In the table, 16 crystals of three elements are listed together with their formation energies, obtained from PBE calculations performed in VASP 6.6.1. Unlike the other columns, the mean atomic mass is obtained directly from the composition.

| crystal | structure | mean atomic mass (u) | formation energy (eV/atom) |
|---|---|---|---|
| Ga4B3P7 | Cm | 38 | -0.25 |
| InBN2 | P-6m2 | 38 | 1.09 |
| VMn4Si2 | P4_2nm | 47 | -0.25 |
| Co4PtSi10 | C2/m | 47 | -0.47 |
| Zn6HgO7 | C2/m | 50 | -1.09 |
| Sc3CoGe3 | Pnma | 59 | -0.75 |
| MnBiO3 | R3m | 62 | -1.42 |
| TmCr4C | P6/mmm | 65 | 0.12 |
| LaZn3Ni8 | I4_1/amd | 67 | -0.21 |
| PtWO4 | P2/c | 74 | -1.27 |
| Fe3Co2Pt | P2/m | 80 | -0.07 |
| Zr2As3Se | P4mm | 81 | -0.95 |
| Cu5AgSb2 | Amm2 | 84 | 0.09 |
| SrCd3Se4 | Pm-3m | 93 | -0.81 |
| CaFe2Te4 | I4_1/amd | 95 | -0.20 |
| LaGePb | P-6m2 | 140 | -0.42 |

The lowest formation energy was calculated for MnBiO3, -1.42 eV/atom, whereas InBN2 reaches the highest formation energy in the set, 1.09 eV/atom. The formation energies and mean atomic masses in the table show no consistent connection.